**Table of crystals that contain phosphorus with minimum direct gap, minimum optical phonon frequency and mean nearest-neighbour distance**

Here we collect minimum direct gap, minimum optical phonon frequency and mean nearest-neighbour distance of 12 crystals that contain phosphorus, each value calculated with PBE using ABINIT 10.8.3.

| crystal | minimum direct gap (eV) | min. optical phonon at Γ (cm⁻¹) | mean nearest-neighbour distance (Å) |
|---|---|---|---|
| B2PN (P3m1) | 0.940 | 275.79 | 1.70 |
| GaB3P4 (P-43m) | 0.403 | 181.60 | 2.06 |
| ScPO4 (I4_1/amd) | 4.782 | 130.78 | 1.66 |
| GaBP2 (R3m) | 1.144 | 127.79 | 2.08 |
| AlInP2 (P-4m2) | 1.551 | 101.13 | 2.44 |
| AlB2SbP2 (P3m1) | 0.499 | 97.36 | 2.14 |
| GaAlP2 (R3m) | 1.735 | 94.12 | 2.38 |
| Ca3PN (Pm-3m) | 0.791 | 91.80 | 2.55 |
| Al5InP6 (P31m) | 2.084 | 85.82 | 2.40 |
| GaP (wurtzite) | 1.287 | 76.89 | 2.38 |
| InPS4 (I-4) | 2.417 | 75.77 | 2.14 |
| Ga2AsP (P3m1) | 0.689 | 65.60 | 2.42 |

The table shows the minimum optical phonon frequency mostly running against the mean nearest-neighbour distance: larger mean nearest-neighbour distance, lower minimum optical phonon frequency. Compare AlInP2 with InPS4: the mean nearest-neighbour distance of AlInP2 is larger (2.44 Å against 2.14 Å), and still its minimum optical phonon frequency is higher, at 101.13 cm⁻¹ against 75.77 cm⁻¹. B2PN has the highest minimum optical phonon frequency in the table, at 275.79 cm⁻¹, and Ga2AsP the lowest, at 65.60 cm⁻¹. Among these crystals, 4 contain boron. Their minimum optical phonon frequency averages 170.63 cm⁻¹, while the rest average 90.24 cm⁻¹.